### Results for films that contain sulfur: electron affinity, mean nearest-neighbour distance and band gap

We consider 17 films that contain sulfur. Their electron affinity, mean nearest-neighbour distance and band gap were computed in the unnamed plane-wave code at the PBEsol level and are listed below.

```
crystal               crystal structure                     film  electron affinity (eV)  mean nearest-neighbour distance (Å)  band gap (eV)
CaSO4(100)                         Cmcm                    7.0 Å                   1.756                               1.6259          5.750
Ba2SrS3(100)                       Immm                   11.0 Å                   2.119                               2.9768          1.671
Ca6Pb4S5F10(11-20)                    –  10 Å, Pb at the surface                   2.770                               2.3742          2.256
Mg4Se3S(11-20)                    P-6m2                    8.9 Å                   3.228                               2.5182          2.290
Lu4S5O(100)                          C2                   19.6 Å                   3.239                               2.3993          2.353
Mg5Se2S3(010)                        Cm                    4.1 Å                   3.288                               2.3883          3.323
Sr2SO3(100)                           –   10 Å, S at the surface                   3.372                               1.9042          1.816
Pb3SeS2(010)                       Immm                    9.0 Å                   3.653                               2.8900          0.787
Li3PS4(100)                       I-42m                    8.3 Å                   3.727                               2.1526          2.026
Zn2Cd2TeS3(11-20)                  P3m1                   10.1 Å                   3.994                               2.3929          1.167
Zn7Al7As2P5S7(11-20)                  –  13 Å, As at the surface                   4.092                               2.3070          1.674
Zn2Cd2HgS5(11-20)                   R3m                    6.0 Å                   4.133                               2.3705          1.889
CuBiS2(100)                        Pnma                   15.4 Å                   4.217                               2.3579          0.278
Cd3Hg2SeS4(100)                   I-4m2                    6.3 Å                   4.402                               2.4930          1.033
Cu2GeSe2S(100)                   Cmc2_1                    5.8 Å                   4.452                               2.2691          0.648
Cd2SeS(110)                      P4/mmm                    5.5 Å                   4.626                               2.6495          0.670
TiCdCu2S4(100)                    I-42m                    5.4 Å                   4.688                               2.2098          1.303
```

Of all entries, CaSO4(100) has the largest band gap (5.750 eV). At the other end stands CuBiS2(100), with 0.278 eV. The electron affinity and the band gap tend to move in opposite directions. Where the electron affinity is larger, the band gap is mostly smaller.

Not every pair follows this. Mg5Se2S3(010) has an electron affinity of 3.288 eV, and Ba2SrS3(100) one of 2.119 eV. The band gap of Mg5Se2S3(010) is larger, however, at 3.323 eV compared with 1.671 eV. Consider the 3 crystals that contain oxygen. Their mean band gap is 3.306 eV. The remaining crystals average 1.501 eV.